# Band gaps of crystals of space group R-3 that contain sulfur

Here we look at 7 crystals of space group R-3 that contain sulfur. Their band gaps were calculated in CP2K with LDA, and the table below shows the results. All calculations start from structures that were relaxed with PBEsol in a previous step. The mean atomic mass is included for comparison. It follows from the formula rather than from any calculation.

| crystal | band gap (eV) | mean atomic mass (u) |
|---|---|---|
| InCu3S3 | 0.0 | 57.4 |
| MgNi4S6 | 0.0 | 41.0 |
| ScCu3S3 | 0.9 | 47.4 |
| Mo6PbS8 | 0.0 | 69.3 |
| YCu3S3 | 1.1 | 53.7 |
| Cu3BiS3 | 0.5 | 70.8 |
| LaCu3S3 | 1.0 | 60.8 |

A plot of the mean atomic mass against the band gap would show the points scattered without a clear trend. The series ScCu3S3 0.9 eV, YCu3S3 1.1 eV, LaCu3S3 1.0 eV shows that moving one element down its group does not shift the band gap consistently in one direction.